Results for crystals of three elements: density, elastic constant C33 and elastic constant C12

Calculated density, elastic constant C33 and elastic constant C12 are given for 7 crystals of three elements. The calculations used r2SCAN and were run in the unnamed plane-wave code.

```
crystal  structure  density (g/cm³)  C33 (GPa)  C12 (GPa)
TiWC          P3m1           10.798     498.93     173.65
TiMoN         P3m1            7.192     443.05     107.69
ZrCuN2        P3m1            6.356     333.18     170.27
AlCu2Ag      P-3m1            7.812     229.96     104.60
MgSiN2       I-42d            3.160     212.72      97.53
HgZnTe2     P6_3mc            6.782      82.70      33.41
MgCdTe2      P-4m2            4.716      48.89      22.43
```

The density and the elastic constant C33 broadly rise together: a higher density usually comes with a higher elastic constant C33. The tendency does not hold for AlCu2Ag compared with TiMoN. With a higher density (7.812 g/cm³, against 7.192 g/cm³ for TiMoN), AlCu2Ag has a lower elastic constant C33, 229.96 GPa against 443.05 GPa. TiWC has the highest density in this set (10.798 g/cm³). The lowest value is that of MgSiN2 (3.160 g/cm³).